### Point defects in crystals that contain titanium: density of states near the Fermi level, change in volume per atom and substitution energy

In the unnamed code, with PBEsol, the density of states near the Fermi level, change in volume per atom and substitution energy were calculated for 9 point defects in crystals that contain titanium, and the table reports the results.

```
crystal,crystal structure,defect,DOS within 0.4 eV of the Fermi level (states/eV per atom),change in volume (%),substitution energy (eV)
TiNiSi2,Pmmm,"Co-doped, cell of 32 atoms",0.53,0.040,0.110
Ti3Al8W,Amm2,"Mn-doped, cell of 36 atoms",0.53,-0.793,1.280
Ti4Co7Ge6,Im-3m,"Si-doped, cell of 34 atoms",0.75,-0.475,-0.663
ZrTiSi4,Amm2,"Mo-doped, cell of 30 atoms",0.34,-0.269,1.450
HfTi4N5,R-3m,"C-doped, cell of 40 atoms",0.37,0.343,1.736
NaTiO2,R3m,"Co-doped, cell of 28 atoms",0.38,0.626,3.455
TiCo3,Cu3Au type,"Ni-doped, cell of 32 atoms",1.34,0.083,-0.247
Ti2Pd,I4/mmm,"Hf-doped, cell of 27 atoms",0.76,1.269,0.090
TiCo2,cubic Laves,"Hf-doped, cell of 24 atoms",1.38,1.325,-0.169
```

The substitution energy and the density of states near the Fermi level tend to move in opposite directions: crystals with a higher substitution energy mostly show a lower density of states near the Fermi level. An exception is Co-doped NaTiO2 against Mo-doped ZrTiSi4: Co-doped NaTiO2 has the higher substitution energy of the two (3.455 eV against 1.450 eV), yet its density of states near the Fermi level of 0.38 states/eV per atom is higher than that of Mo-doped ZrTiSi4 (0.34 states/eV per atom). Of the entries, 3 contain cobalt, and their mean density of states near the Fermi level is 1.16 states/eV per atom, compared with 0.48 states/eV per atom for the remaining crystals. The density of states near the Fermi level ranges from 0.34 states/eV per atom for Mo-doped ZrTiSi4 to 1.38 states/eV per atom for Hf-doped TiCo2.

Here every defect is neutral, and atoms are exchanged with the pure elements when the energies are computed.